### A table of Debye temperature, minimum direct gap and volume per atom for crystals that contain iodine

This table covers 7 crystals that contain iodine. For each, it gives the Debye temperature, minimum direct gap and volume per atom, calculated with LDA in VASP 6.6.1.

```
crystal      structure  elastic Debye temperature (K)  minimum direct gap (eV)  volume per atom (Å³)
LiI          rock salt                         221.09                      4.5                  24.5
CuI        zinc blende                         195.84                      1.3                  25.3
Ca2PI             R-3m                         293.09                      1.6                  27.4
Ca2AsI            R-3m                         260.01                      1.5                  28.5
ZnCdSb3I            Cc                         181.77                      1.0                  29.5
Cs2SnPbI6       Pmc2_1                         118.59                      2.1                  40.8
Cs2ICl            R-3m                         118.32                      3.8                  44.6
```

- A trend links the two properties. When the Debye temperature is higher, the volume per atom is usually smaller.
- Ca2PI and LiI go against this trend. The Debye temperature of Ca2PI is higher (293.09 K against 221.09 K). Yet its volume per atom is larger: 27.4 Å³ against 24.5 Å³.
- Likewise, Ca2AsI has a higher Debye temperature than CuI (260.01 K vs. 195.84 K) but a larger volume per atom (28.5 Å³ vs. 25.3 Å³).
- The Debye temperature is highest for Ca2PI, at 293.09 K, and lowest for Cs2ICl, at 118.32 K.